This table gives gap between filled and empty levels and change in volume per atom for 9 selenium-doped crystals, all values calculated with r2SCAN+rVV10 in the unnamed plane-wave code.

| crystal | crystal structure | defect | gap between filled and empty levels (eV) | change in volume (%) |
|---|---|---|---|---|
| Sr3Ti2O7 | I4/mmm | Se-doped, cell of 48 atoms | 1.68 | 3.7 |
| ZnS | R3m | Se-doped, cell of 30 atoms | 1.54 | 2.3 |
| GaN | zinc blende | Se-doped, cell of 32 atoms | 0.85 | 2.4 |
| Bi2TeO2 | I4/mmm | Se-doped, cell of 25 atoms | 0.31 | −1.6 |
| Ag2HgGeTe3S | Cm | Se-doped, cell of 32 atoms | 0.29 | 0.8 |
| GeSb2Te4 | R3m | Se-doped, cell of 28 atoms | 0.25 | 1.6 |
| Sn2Sb2Te4S | P-3m1 | Se-doped, cell of 36 atoms | 0.22 | −0.6 |
| PbI2 | P3m1 | Se-doped, cell of 36 atoms | 0.02 | −1.7 |
| TlI | Cmcm | Se-doped, cell of 24 atoms | 0.00 | −2.7 |

Change in volume per atom and gap between filled and empty levels tend to rise together, a larger change in volume per atom mostly going with a larger gap between filled and empty levels. Although the change in volume per atom of Se-doped GeSb2Te4 is larger than that of Se-doped Bi2TeO2 (1.6 % against −1.6 %), its gap between filled and empty levels is smaller (0.25 eV against 0.31 eV). Of the crystals listed, Se-doped Sr3Ti2O7 has the largest change in volume per atom (3.7 %) and Se-doped TlI the smallest change in volume per atom (−2.7 %).